For 12 crystals that contain vanadium we collect here the maximum atomic spin moments, obtained from calculations with AM05 in SIESTA 5.4.2. The crystal structures had been relaxed beforehand with PBEsol. The mean atomic mass is included for reference. It comes from the formula, not from the calculations.

| crystal | structure | max. spin moment of an atom (μB) | mean atomic mass (u) |
|---|---|---|---|
| HfVO4 | R-3m | 1.057 | 48.90 |
| VCrO4 | Pmn2_1 | 2.098 | 27.82 |
| V3O4 | Fd-3m | 1.639 | 30.97 |
| NbVO4 | P2_1/m | 1.503 | 34.64 |
| VAlO3 | R32 | 1.822 | 25.18 |
| LaVO3 | R-3c | 1.659 | 47.57 |
| VS2 | Pnnm | 0.876 | 38.35 |
| VAl3O6 | R-3 | 1.775 | 22.79 |
| VS2 | Pa-3 | 1.524 | 38.35 |
| VAl6GaO12 | R3 | 1.769 | 23.73 |
| VCo2Si | Heusler | 0.873 | 49.22 |
| Zr6Hf4VAlN12 | C2 | 1.059 | 62.80 |

On the whole, the maximum atomic spin moment is smaller in crystals whose mean atomic mass is higher, although not in every case. Compare LaVO3 with NbVO4. Although LaVO3 has the higher mean atomic mass (47.57 u versus 34.64 u), its maximum atomic spin moment of 1.659 μB is larger than that of NbVO4, which is 1.503 μB. A further exception involves VCrO4 and VAl3O6: VCrO4 has the higher mean atomic mass (27.82 u against 22.79 u), yet its maximum atomic spin moment is larger than that of VAl3O6 (2.098 μB against 1.775 μB). The maximum atomic spin moment spans a range from 0.873 μB for VCo2Si to 2.098 μB for VCrO4. The 8 crystals that contain oxygen have a mean maximum atomic spin moment of 1.665 μB, the others one of 1.083 μB.